### Band gap and ionisation energy of films with (11-20) faces

The table below lists the band gap and ionisation energy of 13 films with (11-20) faces, calculated with HSE06@PBE in GPAW. These calculations start from structures relaxed with PBEsol.

```
crystal           crystal structure    film  band gap (eV)  ionisation energy (eV)
SrClF(11-20)               P6_3/mmc   6.2 Å          6.166                    7.35
LiNbO3(11-20)                   R3c   5.1 Å          5.501                    7.51
Al2O3(11-20)                    R-3   7.2 Å          5.337                    8.59
CaSb2O6(11-20)                P-31m  10.5 Å          3.571                    8.56
ZnCdSe2(11-20)                 P3m1   4.1 Å          3.302                    6.62
MgCd2S3(11-20)                 P3m1   6.1 Å          3.147                    6.67
MgZnTe2(11-20)                  R3m   8.8 Å          2.905                    6.00
Al2GaInN4(11-20)               P3m1   8.1 Å          2.411                    6.20
In3AsP2(11-20)                 P3m1   4.2 Å          2.303                    5.64
Ag2BrCl(11-20)                 R-3m   5.9 Å          2.103                    6.50
AlInP2(11-20)                  P3m1   6.0 Å          1.817                    6.02
Ga2AsP(11-20)                   R3m   7.8 Å          1.714                    5.50
SnPbTe2(11-20)                 R-3m   9.0 Å          1.025                    4.74
```

Of all entries, SrClF(11-20) has the largest band gap (6.166 eV) and SnPbTe2(11-20) the smallest (1.025 eV). Crystals with a larger band gap tend to have a higher ionisation energy as well. An exception: MgZnTe2(11-20) has a larger band gap than Ag2BrCl(11-20) (2.905 eV and 2.103 eV), but the ionisation energy of MgZnTe2(11-20), 6.00 eV, is lower than that of Ag2BrCl(11-20), 6.50 eV. Likewise, SrClF(11-20) has a larger band gap than Al2O3(11-20), 6.166 eV against 5.337 eV, while the ionisation energy of SrClF(11-20) is lower than that of Al2O3(11-20), 7.35 eV against 8.59 eV. Split the table into the 3 crystals that contain oxygen and the rest. The mean band gap is 4.803 eV for the first group and 2.689 eV for the second.